Calculations with MACE-MPA-0 in MACE 0.3.16 supplied the minimum optical phonon frequency and transverse speed of sound of the 11 crystals that contain barium shown in the table.

```
crystal      structure  min. optical phonon at Γ (cm⁻¹)  transverse speed of sound (km/s)
Ba2NbAlO6       P4/mmm                             61.0                              3.89
Ba2ZrGeO6       P4/mmm                           -218.1                              3.80
Ba2SrHf3O9        Pmm2                             14.4                              3.49
Ba2ZrRuO6       P4/mmm                             82.5                              3.47
Ba4Hf5PbO15     P4/mmm                            -73.2                              3.33
BaSrHfRuO6       F-43m                            -38.0                              3.33
BaSrHfTaO6       F-43m                            -56.2                              3.07
Ba2SnPbO6        Fm-3m                           -108.0                              3.01
Ba2TaAsO6        Fm-3m                           -192.3                              2.93
Ba3FeN3         P6_3/m                             66.8                              2.10
Ba2Sn3            Immm                             38.2                              1.50
```

Of all entries, the highest minimum optical phonon frequency belongs to Ba2ZrRuO6 (82.5 cm⁻¹) and the lowest minimum optical phonon frequency to Ba2ZrGeO6 (-218.1 cm⁻¹). The table shows no clear relation between the minimum optical phonon frequency and the transverse speed of sound.

In the table, negative phonon frequencies denote imaginary frequencies, which indicate that the structure is not stable in this form.